The density of states near the Fermi level, volume per atom and formation energy of crystals that contain titanium

In this example, VASP 6.6.1 and PBEsol were used to calculate the density of states near the Fermi level, volume per atom and formation energy for 13 crystals that contain titanium, and the results are collected in the table below.

```
crystal             DOS within 0.2 eV of the Fermi level (states/eV per atom)  volume per atom (Å³)  formation energy (eV/atom)
Zr3HfTiN5 (Cm)                                                            0.4                 11.26                      −1.943
TiTa (P-3m1)                                                              1.4                 17.37                       0.160
TiTa3 (R-3m)                                                              1.6                 17.35                       0.036
Ti2Rh (I4/mcm)                                                            1.8                 15.94                      −0.433
CaTi3O6 (P4/mmm)                                                          0.4                 11.14                      −2.760
TiInRu2 (P4/mmm)                                                          0.7                 15.17                      −0.371
Ti3NbMoN5 (I4mm)                                                          0.5                  9.69                      −1.479
TiFeO3 (R-3)                                                              0.4                 10.12                      −2.305
LuTi2S4I (P4/mmm)                                                         0.5                 24.15                      −1.330
HfTiMo2 (P2/m)                                                            1.1                 16.52                       0.000
TiTaW2Mo4 (R-3m)                                                          0.6                 15.63                      −0.143
LaY2TiO6 (P3m1)                                                           0.2                 12.94                      −3.301
Ca2TiCrO6 (P4/mmm)                                                        0.3                 10.86                      −2.842
```

Next, compare volume per atom and formation energy. In this table, a larger volume per atom usually goes along with a higher formation energy. Exceptions do occur, such as LaY2TiO6 compared with Ti3NbMoN5. With 12.94 Å³ against 9.69 Å³, LaY2TiO6 has the larger volume per atom, but its formation energy (−3.301 eV/atom) is lower than that of Ti3NbMoN5 (−1.479 eV/atom). The largest volume per atom belongs to LuTi2S4I, at 24.15 Å³. At the other end sits Ti3NbMoN5, whose volume per atom of 9.69 Å³ is the smallest in the table. Splitting the table into two groups helps. Those that contain oxygen, 4 crystals in all, average 11.27 Å³ in volume per atom, compared with 15.90 Å³ for the rest.